**Crystals that contain phosphorus: elastic constant C44 and elastic constant C13**

For 11 crystals that contain phosphorus, the elastic constant C44 and elastic constant C13 were calculated with GFN1-xTB, using tblite, and the results are collected in the table. The mean atomic mass in the table is not a calculated result but follows directly from the formula.

| crystal | C44 (GPa) | mean atomic mass (u) | C13 (GPa) |
|---|---|---|---|
| Al8AsP7 (R3) | 36 | 31.7 | 44 |
| Al3AsP2 (P-4m2) | 46 | 36.3 | 54 |
| Al4GaAsP4 (I-4) | 48 | 37.6 | 53 |
| Al5InAsP5 (R3) | 26 | 40.0 | 37 |
| Al3GaInP5 (R3m) | 30 | 42.0 | 41 |
| AlGa2AsP2 (I-4m2) | 45 | 50.5 | 49 |
| Al2Ga3As2P3 (R3m) | 31 | 50.6 | 35 |
| AlGaIn2P4 (P-4m2) | 39 | 56.3 | 58 |
| Ga2AsP (P3m1) | 28 | 61.3 | 30 |
| Ga2In3P5 (I-4m2) | 40 | 63.9 | 58 |
| Al2In5As3P4 (R3m) | 17 | 69.8 | 42 |

Averaged over the 8 crystals that contain arsenic, the elastic constant C13 is 43 GPa, and over the remaining ones it is 52 GPa. In most pairs of crystals, the one with the higher elastic constant C13 also has the higher elastic constant C44.

The elastic constant C13 of Al2In5As3P4 is higher than that of Al2Ga3As2P3, 42 GPa compared with 35 GPa, and still its elastic constant C44 is lower: 17 GPa for Al2In5As3P4, 31 GPa for Al2Ga3As2P3. A further exception is AlGaIn2P4: its elastic constant C13 of 58 GPa is higher than that of Al4GaAsP4 (53 GPa), yet its elastic constant C44 of 39 GPa is lower than that of Al4GaAsP4, which is 48 GPa.